A table of minimum optical phonon frequency, longitudinal speed of sound and shear modulus for crystals that contain gold

The table below lists the minimum optical phonon frequency, longitudinal speed of sound and shear modulus of 14 crystals that contain gold. All values were calculated with PBEsol in VASP.

\begin{tabular}{lrrrr}
\hline
crystal & structure & min. optical phonon at Γ (cm⁻¹) & longitudinal speed of sound (km/s) & shear modulus (GPa) \\
\hline
Co2AuSn & P4/mmm & 94.5 & 4.731 & 76 \\
ZrGaAu & half-Heusler & 166.1 & 4.514 & 53 \\
Al2CuAu & P2/m & 93.2 & 4.363 & 34 \\
HfGaAu & half-Heusler & 157.0 & 4.123 & 56 \\
Sr2Au2AsP & P-6m2 & 56.2 & 3.888 & 40 \\
LiAlAu2 & Heusler & 83.8 & 3.734 & 39 \\
CaAuSb & half-Heusler & 105.2 & 3.692 & 32 \\
YAu2 & I4/mmm & 79.5 & 3.606 & 43 \\
InAuS2 & R-3m & 63.9 & 3.605 & 15 \\
AuPdSn8 & C222 & 38.9 & 3.334 & 23 \\
Na2AuSn & F-43m & 68.4 & 3.038 & 17 \\
NbAu3Te3Se & R3m & 37.0 & 2.657 & 19 \\
InAuTe & P6\_3/mmc & -47.4 & 2.398 & 10 \\
AuCl & I4\_1/amd & 33.1 & 1.679 & 3 \\
\hline
\end{tabular}

Among these crystals, the minimum optical phonon frequency is highest for ZrGaAu and lowest for InAuTe, with values of 166.1 cm⁻¹ and −47.4 cm⁻¹ respectively. Broadly speaking, the minimum optical phonon frequency increases with the longitudinal speed of sound in this set, so that a higher longitudinal speed of sound generally means a higher minimum optical phonon frequency. The tendency does not hold for every pair. Compare Sr2Au2AsP and YAu2: Sr2Au2AsP has the higher longitudinal speed of sound (3.888 km/s against 3.606 km/s), while its minimum optical phonon frequency is lower (56.2 cm⁻¹ against 79.5 cm⁻¹). The same kind of deviation appears for Co2AuSn and HfGaAu. The longitudinal speed of sound is higher for Co2AuSn (4.731 km/s) than for HfGaAu (4.123 km/s), and yet Co2AuSn has the lower minimum optical phonon frequency, 94.5 cm⁻¹ compared with 157.0 cm⁻¹. It is customary to report imaginary phonon frequencies as negative values, and the table follows that practice. A negative frequency therefore shows that the structure is not stable in this form.